# Calculated substitution energy, distance to the site's neighbours and change in volume per atom for point defects in crystals that contain palladium

The following substitution energy, distance to the site's neighbours and change in volume per atom of 10 point defects in crystals that contain palladium were calculated with the unnamed plane-wave code at the PBEsol level.

```
crystal   crystal structure                                                             defect  substitution energy (eV)  mean distance to neighbours (Å)  change in volume (%)
Pd                      fcc                                         Zn-doped, cell of 27 atoms                      -1.5                             2.71                 -0.37
Cu3Pd            Cu3Au type                                         Au-doped, cell of 32 atoms                       0.1                             2.61                  0.62
MgPd2Pt5             I4/mmm                                         Ni-doped, cell of 32 atoms                       0.2                             2.73                 -0.73
PdSe2                  Pa-3                                         Cu-doped, cell of 24 atoms                       0.5                             2.55                 -0.66
NbCuPd6              P4/mmm                                         Co-doped, cell of 32 atoms                       0.7                             2.72                 -0.04
LiZrAlPd              F-43m                                         Be-doped, cell of 32 atoms                       0.7                             2.67                 -0.31
Pd3P                   Pnma                                         As-doped, cell of 32 atoms                       0.8                             2.48                  0.90
PdPtSi2              P2_1/m  As-doped, −3% biaxial strain in the (010) plane, cell of 32 atoms                       1.0                             2.64                  0.78
NiPdSiGe             Pmc2_1                                         Cu-doped, cell of 32 atoms                       1.1                             2.45                  0.67
PdPt3Si4                 Pm                                         As-doped, cell of 32 atoms                       1.2                             2.67                  1.06
```

As-doped PdPt3Si4 has the largest change in volume per atom in the table (1.06 %), and Ni-doped MgPd2Pt5 has the smallest change in volume per atom (-0.73 %). A higher substitution energy generally goes with a larger change in volume per atom across these crystals.

The tendency does not hold for Ni-doped MgPd2Pt5 and Zn-doped Pd. With a higher substitution energy (0.2 eV against -1.5 eV), Ni-doped MgPd2Pt5 still has a smaller change in volume per atom (-0.73 % against -0.37 %). For the 3 crystals that contain silicon, the mean change in volume per atom comes to 0.84 %, while the other crystals give -0.08 %. Each defect is neutral, and atoms that are added or removed are exchanged with the pure elements.